# Calculated minimum direct gap, effective hole mass and lattice parameter a for crystals of space group Pnma

This entry recorded the minimum direct gap, effective hole mass and lattice parameter a of 9 crystals of space group Pnma. All values were calculated at the r2SCAN+rVV10 level with the unnamed plane-wave code.

```
crystal  minimum direct gap (eV)  hole mass (mₑ)    a (Å)
Te2C                       1.065           0.581   9.0929
SnSeO4                     3.531           1.357   8.9125
CS2                        3.229           1.531   8.3475
GeS                        1.270           1.023  10.6109
AsPO4                      5.527           3.529   8.3033
CO2                        7.344           3.528   8.9551
SnTeO4                     2.173           1.778   9.0112
Se2C                       2.393           1.084   8.6385
Sc2Se3                     0.436           0.546  10.5470
```

Crystals with a larger minimum direct gap tended to have a larger effective hole mass as well. Not every crystal followed this tendency. SnSeO4, with a minimum direct gap of 3.531 eV, had a larger minimum direct gap than SnTeO4 (2.173 eV), yet its effective hole mass of 1.357 mₑ was smaller than the 1.778 mₑ of SnTeO4.